## Calculated density of states near the Fermi level and degree of spin polarisation near the Fermi level of crystals of space group P3m1 that contain copper

Calculated values of the density of states near the Fermi level and degree of spin polarisation near the Fermi level for 17 crystals of space group P3m1 that contain copper are summarized below. The calculations used PBEsol as implemented in VASP.

```json
[
  {"crystal": "FeNiCu", "DOS within 0.2 eV of the Fermi level (states/eV per atom)": 0.738, "degree of spin polarisation (%)": 44},
  {"crystal": "CoCu2Ru", "DOS within 0.2 eV of the Fermi level (states/eV per atom)": 0.955, "degree of spin polarisation (%)": 19},
  {"crystal": "InCo3CuAg", "DOS within 0.2 eV of the Fermi level (states/eV per atom)": 1.441, "degree of spin polarisation (%)": 67},
  {"crystal": "Cu2PtRh", "DOS within 0.2 eV of the Fermi level (states/eV per atom)": 1.014, "degree of spin polarisation (%)": 7},
  {"crystal": "BeCu3O4", "DOS within 0.2 eV of the Fermi level (states/eV per atom)": 0.776, "degree of spin polarisation (%)": 2},
  {"crystal": "AlCo3Cu4", "DOS within 0.2 eV of the Fermi level (states/eV per atom)": 0.625, "degree of spin polarisation (%)": 47},
  {"crystal": "TaCo2Cu", "DOS within 0.2 eV of the Fermi level (states/eV per atom)": 0.993, "degree of spin polarisation (%)": 48},
  {"crystal": "MgZnCuO3", "DOS within 0.2 eV of the Fermi level (states/eV per atom)": 0.531, "degree of spin polarisation (%)": 34},
  {"crystal": "MgCdCu2O4", "DOS within 0.2 eV of the Fermi level (states/eV per atom)": 0.487, "degree of spin polarisation (%)": 38},
  {"crystal": "NiCuAg", "DOS within 0.2 eV of the Fermi level (states/eV per atom)": 0.624, "degree of spin polarisation (%)": 18},
  {"crystal": "In4CoCu3", "DOS within 0.2 eV of the Fermi level (states/eV per atom)": 0.715, "degree of spin polarisation (%)": 45},
  {"crystal": "Co3Ni4Cu3", "DOS within 0.2 eV of the Fermi level (states/eV per atom)": 0.938, "degree of spin polarisation (%)": 57},
  {"crystal": "HfCo2Cu", "DOS within 0.2 eV of the Fermi level (states/eV per atom)": 0.917, "degree of spin polarisation (%)": 44},
  {"crystal": "CoCuAgBi", "DOS within 0.2 eV of the Fermi level (states/eV per atom)": 0.803, "degree of spin polarisation (%)": 36},
  {"crystal": "CoCu2Pt3", "DOS within 0.2 eV of the Fermi level (states/eV per atom)": 0.736, "degree of spin polarisation (%)": 41},
  {"crystal": "CoCu2Ag", "DOS within 0.2 eV of the Fermi level (states/eV per atom)": 0.714, "degree of spin polarisation (%)": 55},
  {"crystal": "MgCu3O4", "DOS within 0.2 eV of the Fermi level (states/eV per atom)": 0.939, "degree of spin polarisation (%)": 3}
]
```

Sorting the crystals by degree of spin polarisation near the Fermi level does not bring any clear order into their densities of states near the Fermi level. The values of the degree of spin polarisation near the Fermi level span a range between BeCu3O4, at 2 %, and InCo3CuAg, at 67 %. Taking only the 10 crystals that contain cobalt, the mean degree of spin polarisation near the Fermi level comes to 46 %. Over all other entries it is 21 %.